Calculated density and volume per atom of crystals that contain sodium

For 10 crystals that contain sodium, density and volume per atom were calculated with PET-OMat-S in UPET and are tabulated below. Unlike the other columns, the mean atomic mass needs no calculation. The formula gives it.

\begin{tabular}{lrrrr}
\hline
crystal & structure & mean atomic mass (u) & density (g/cm³) & volume per atom (Å³) \\
\hline
KNaTe & Pnma & 63 & 3.01 & 34.892 \\
Cs2NaYCl6 & Fm-3m & 59 & 3.03 & 32.404 \\
KNaGeAs2 & Ima2 & 57 & 3.22 & 29.335 \\
Na5Sb5P6H2 & Cm & 51 & 3.55 & 23.714 \\
Na4Mn4As3P & P4mm & 47 & 4.36 & 18.011 \\
Na3BiO4 & Cmmm & 43 & 5.22 & 13.585 \\
NaNbO3 & cubic perovskite & 33 & 4.23 & 12.873 \\
NaSi & C2/c & 26 & 1.76 & 24.078 \\
Na2VF6 & C2/m & 23 & 2.61 & 14.889 \\
NaC & I4\_1/acd & 18 & 1.60 & 18.195 \\
\hline
\end{tabular}

Now compare mean atomic mass and volume per atom. Crystals with a higher mean atomic mass mostly have a larger volume per atom as well. This is a tendency, not a strict rule. Here is a case that breaks the rule. Na4Mn4As3P has a mean atomic mass of 47 u, NaSi one of 26 u. So the mean atomic mass is higher for Na4Mn4As3P. Its volume per atom is 18.011 Å³, though, and that is smaller than 24.078 Å³ for NaSi. Start with the extremes. KNaTe has the largest volume per atom in the table, at 34.892 Å³. NaNbO3 has the smallest, at 12.873 Å³.

Some of these crystals exist only on paper. Calculations like these do not settle whether they can be made.